The values in the table are computed ones: the shear modulus and formation energy of 7 crystals that contain scandium, from MACE-MPA-0 runs in MACE.

| crystal | structure | shear modulus (GPa) | formation energy (eV/atom) |
|---|---|---|---|
| ScIn3Cu4O8 | P2/m | 32.4 | -1.57 |
| Sc3Zn2InO8 | R-3m | 64.1 | -2.70 |
| LuScAlGaO6 | Cm | 68.5 | -3.08 |
| Sc3S2N | Immm | 70.1 | -1.83 |
| La2ScAlO6 | P2_1/c | 90.8 | -3.56 |
| Y2Sc3N5 | Immm | 143.0 | -1.82 |
| ScTi3C4 | Cmmm | 159.3 | -0.73 |

Taken side by side, the formation energy and the shear modulus of these crystals scatter without a clear pattern.